Ionisation energy and band gap in a set of films that contain cadmium

This table holds calculated ionisation energy and band gap for 11 films that contain cadmium. The method was HSE06@PBE, run in GPAW. The structures were relaxed beforehand with r2SCAN.

| crystal | crystal structure | film | ionisation energy (eV) | band gap (eV) |
|---|---|---|---|---|
| ZnCdSeS(010) | Pmc2_1 | 7.0 Å | 6.409 | 2.656 |
| Cd3Se2S(100) | Imm2 | 4.3 Å | 6.410 | 2.807 |
| Cd4TeSeS2(010) | Cm | 6.4 Å | 6.246 | 2.483 |
| Cd2HgTe2S(010) | Imm2 | 6.7 Å | 5.643 | 1.467 |
| CdF2(111) | fluorite | 12.5 Å | 9.904 | 5.215 |
| Cd3SeS2(100) | Imm2 | 10.4 Å | 6.458 | 2.289 |
| ZnCdTe2(11-20) | P3m1 | 8.8 Å | 5.842 | 2.495 |
| CdZnS2(11-20) | R3m | 9.9 Å | 6.692 | 2.874 |
| CdS(10-10) | wurtzite | 3.6 Å | 6.422 | 2.892 |
| Zn2CdSeS2(100) | I-4m2 | 5.9 Å | 6.413 | 2.812 |
| Cd2SeS(11-20) | P3m1 | 6.3 Å | 6.542 | 2.687 |

Compare the band gap with the ionisation energy. In most cases the crystal whose band gap is larger also has the higher ionisation energy. ZnCdSeS(010) is an exception. Its band gap is larger than that of Cd3SeS2(100) (2.656 eV against 2.289 eV). Yet its ionisation energy is lower: 6.409 eV against 6.458 eV.

The highest ionisation energy belongs to CdF2(111), with 9.904 eV. The lowest ionisation energy belongs to Cd2HgTe2S(010), with 5.643 eV. For the 3 crystals that contain tellurium, the ionisation energy averages 5.910 eV. For all the others it averages 6.906 eV.